Values of surface energy and mean nearest-neighbour distance calculated for films that contain oxygen

The table lists the surface energy and mean nearest-neighbour distance of 11 films that contain oxygen, calculated with PET-MAD-S 1.6+D3(BJ) in UPET.

| crystal | crystal structure | film | surface energy (J/m²) | mean nearest-neighbour distance (Å) |
|---|---|---|---|---|
| LiAlO2(001) | P4_12_12 | 4.7 Å | 2.0 | 1.728 |
| NbVO5(100) | Pmn2_1 | 9.3 Å | 0.8 | 1.735 |
| GeO2(100) | rutile | 4.4 Å | 1.3 | 1.810 |
| LaVO4(110) | I4_1/amd | 5.3 Å | 0.9 | 1.815 |
| Li5AlO4(010) | Pmmn | 12.8 Å | 1.4 | 1.817 |
| NbAlO4(100) | C2/m | 17.5 Å | 1.8 | 1.856 |
| Ga2O3(0001) | R-3c | 6.7 Å | 1.4 | 1.858 |
| NbVBi2O8(100) | I-4m2 | 11.1 Å | 0.5 | 1.861 |
| MgZnO2(11-20) | P3m1 | 4.9 Å | 1.6 | 1.900 |
| SnO2(001) | rutile | 4.8 Å | 2.5 | 1.958 |
| Bi2SeO2(101) | I4/mmm | 11.1 Å | 0.7 | 2.343 |

No consistent trend links the surface energy to the mean nearest-neighbour distance here. SnO2(001) has the highest surface energy in the table, at 2.5 J/m², and NbVBi2O8(100) the lowest, at 0.5 J/m². A mean surface energy of 0.7 J/m² is found for the 3 crystals that contain vanadium, compared with 1.6 J/m² for all others.